Calculated values of the lattice parameter a and density are given below for 9 crystals of space group P6_3/mmc that contain boron. They were obtained with PBE, using GPAW. Unlike the other quantities, the mean atomic mass follows from the formula and is not a calculated result.

| crystal | mean atomic mass (u) | a (Å) | density (g/cm³) |
|---|---|---|---|
| ReB2 | 69.28 | 2.9106 | 12.6 |
| MoB2 | 39.19 | 3.0178 | 7.1 |
| VB2 | 24.19 | 2.9420 | 4.8 |
| Ru2B3 | 46.91 | 2.9174 | 8.2 |
| TaB2 | 67.52 | 3.0498 | 11.4 |
| Pt2B | 133.66 | 2.9401 | 17.1 |
| Au2B3 | 85.27 | 3.0377 | 11.6 |
| WB2 | 68.49 | 3.0190 | 12.3 |
| Nb2BP | 56.90 | 3.3387 | 6.7 |

The highest density in the table is found for Pt2B (17.1 g/cm³), and the lowest density for VB2 (4.8 g/cm³). In general, a higher density is accompanied by a higher mean atomic mass, although the relation is not strict. The tendency does not hold for ReB2 and Au2B3. Here ReB2 has the higher density (12.6 g/cm³, against 11.6 g/cm³ for Au2B3), but its mean atomic mass, 69.28 u, is lower than the 85.27 u found for Au2B3. Since density is the mean atomic mass divided by the volume per atom, the heavier atoms of Au2B3 are outweighed by the space they occupy. The volume per atom is 12.2 Å³ for Au2B3 and 9.2 Å³ for ReB2, and this difference accounts for the lower density of Au2B3.